# Crystals of space group F222 and their calculated lattice parameter b and minimum optical phonon frequency

Calculations with the unnamed code at the r2SCAN level yielded the lattice parameter b and minimum optical phonon frequency reported below for 7 crystals of space group F222.

| crystal | b (Å) | min. optical phonon at Γ (cm⁻¹) |
|---|---|---|
| ZnCdSb4 | 11.91 | 36 |
| ZnCdAs4 | 10.84 | 49 |
| HfTiSi2Ge2 | 8.59 | 120 |
| TiMoSi2Ge2 | 8.51 | 138 |
| TiTaSi2Ge2 | 8.50 | 126 |
| HfTiSi4 | 8.44 | 161 |
| TiVSi4 | 8.08 | 194 |

Among the crystals in the table, TiVSi4 has the highest minimum optical phonon frequency (194 cm⁻¹), whereas ZnCdSb4 has the lowest (36 cm⁻¹). In general, a larger lattice parameter b goes along with a lower minimum optical phonon frequency in this set. This trend does not hold for every pair, however. Of TiMoSi2Ge2 and TiTaSi2Ge2, TiMoSi2Ge2 has the larger lattice parameter b (8.51 Å against 8.50 Å), yet its minimum optical phonon frequency (138 cm⁻¹) is higher than that of TiTaSi2Ge2 (126 cm⁻¹).